VASP calculations at the rVV10 level gave the band gap and formation energy of the 13 crystals that contain oxygen listed here. Mean atomic masses are taken from the formula and were not calculated.

```
crystal,structure,mean atomic mass (u),band gap (eV),formation energy (eV/atom)
HfO2,Pca2_1,70.2,4.278,-3.7627
HfO2,P4_2/nmc,70.2,4.542,-3.7382
NbBr3O,C2/m,69.7,1.257,-1.6807
Cd3Sn5O8,P4mm,66.2,0.000,-1.2125
HfCdGe2O5,P3m1,57.4,0.166,-1.7347
GeO,Cmce,44.3,1.798,-1.1899
MoTeO6,P2_1/m,39.9,0.000,-1.3508
CoAuH4O4,P-1,32.4,0.000,-0.8410
MgGeO2,P4/nmm,32.2,1.489,-1.8859
MgSiGe2O5,P3m1,30.8,0.190,-1.6644
SO2,Aea2,21.4,2.371,-1.1659
H2C4NO,P2_1/c,10.0,2.981,-0.1938
H16C11O2,P-1,6.2,2.705,-0.2084
```

The mean atomic mass tends to be lower where the formation energy is higher. Cd3Sn5O8 runs against this: its formation energy is higher than that of MgGeO2 (−1.2125 eV/atom against −1.8859 eV/atom), but its mean atomic mass is higher (66.2 u against 32.2 u). The highest formation energy belongs to H2C4NO, the lowest to HfO2 (Pca2_1). The formation energy averages −3.0785 eV/atom over the 3 crystals that contain hafnium and −1.1393 eV/atom over all others. The mean atomic mass of NbBr3O is 69.7 u, that of MgSiGe2O5 30.8 u, although their formation energy is nearly the same (−1.6807 eV/atom against −1.6644 eV/atom). Calculations of this kind do not show whether all of these crystals can be made, and some exist only on paper.